For 14 films with (100) faces that contain nitrogen we calculated ionisation energy, mean nearest-neighbour distance and minimum direct gap with PBEsol, using Quantum ESPRESSO 7.5, and collected the results in the table.

| crystal | crystal structure | film | ionisation energy (eV) | mean nearest-neighbour distance (Å) | minimum direct gap (eV) |
|---|---|---|---|---|---|
| AlGaInN3(100) | C2/m | 22.5 Å | 6.56 | 2.059 | 0.2 |
| Sc2InN3(100) | C2/m | 14.4 Å | 4.12 | 2.194 | 0.3 |
| Sc5InN6(100) | C2/m | 9.5 Å | 3.55 | 2.119 | 0.8 |
| Ga2InN3(100) | Cmc2_1 | 14.9 Å | 6.11 | 1.951 | 1.2 |
| Si2GeN4(100) | P2_1/m | 13.5 Å | 6.93 | 1.736 | 1.7 |
| La2Si3N4O3(100) | P-42_1m | 7.8 Å | 3.90 | 1.754 | 1.8 |
| ZnSiN2(100) | Pna2_1 | 7.9 Å | 5.65 | 1.746 | 2.1 |
| TaNO(100) | C2/m | 18.7 Å | 6.87 | 1.933 | 2.3 |
| ScGaN2(100) | Pmn2_1 | 6.7 Å | 4.62 | 1.922 | 2.4 |
| MgSiN2(100) | Pna2_1 | 5.3 Å | 4.88 | 1.745 | 2.4 |
| AlBN2(100) | Pmn2_1 | 9.9 Å | 5.18 | 1.612 | 2.9 |
| Al2B3N5(100) | C2 | 6.3 Å | 5.77 | 1.534 | 3.3 |
| Li2CN2(100) | I4/mmm | 3.7 Å | 4.97 | 1.529 | 3.6 |
| NaN3(100) | C2/m | 14.8 Å | 5.56 | 1.503 | 4.1 |

Of all entries, Sc2InN3(100) has the largest mean nearest-neighbour distance (2.194 Å) and NaN3(100) the smallest mean nearest-neighbour distance (1.503 Å). There is a tendency for the mean nearest-neighbour distance to be smaller in crystals whose minimum direct gap is larger. An exception appears with ScGaN2(100) (minimum direct gap 2.4 eV, mean nearest-neighbour distance 1.922 Å) and Si2GeN4(100) (minimum direct gap 1.7 eV, mean nearest-neighbour distance 1.736 Å): the crystal with the larger minimum direct gap, ScGaN2(100), has the larger mean nearest-neighbour distance.